# Computed Young's modulus, Debye temperature and mean nearest-neighbour distance of selected crystals of space group P4/mmm

Using VASP at the r2SCAN level, we calculated the Young's modulus, Debye temperature and mean nearest-neighbour distance of 16 crystals of space group P4/mmm. The values are listed below.

```
crystal	Young's modulus (GPa)	elastic Debye temperature (K)	mean nearest-neighbour distance (Å)
ThSc	76.08	209.18	3.402
MnAl2	169.37	568.48	2.521
Hf3Pd5	156.14	274.45	2.772
CdCo2Si	229.04	460.60	2.434
MnSi2	272.44	673.69	2.331
ZrHfN2	409.95	573.64	2.274
MgAl	93.13	504.81	2.969
In2AsP	98.11	290.45	2.792
K2ICl	19.95	170.83	3.381
Y2InCu	89.86	274.79	3.154
K2TaNbO6	321.63	667.24	2.167
CaPbF4	87.10	318.79	2.423
TiNbAl2	189.21	506.47	2.821
HfTaGe2	180.71	312.92	2.649
Ca2SeS	92.03	387.72	2.913
Pb2SeS	78.77	217.77	3.038
```

As the Young's modulus becomes higher, the Debye temperature mostly becomes higher too, with some exceptions. Compare Hf3Pd5 with CaPbF4: Hf3Pd5 has the higher Young's modulus (156.14 GPa against 87.10 GPa) but the lower Debye temperature (274.45 K against 318.79 K). Comparing HfTaGe2 with MgAl gives another counter-example: the Young's modulus of HfTaGe2 is 180.71 GPa and that of MgAl is 93.13 GPa, so HfTaGe2 has the higher Young's modulus, but its Debye temperature is lower, at 312.92 K against 504.81 K. The 3 crystals that contain hafnium have a mean Young's modulus of 248.93 GPa, compared with 139.75 GPa for the others. The highest Young's modulus here is that of ZrHfN2, 409.95 GPa, and the lowest is found for K2ICl, 19.95 GPa.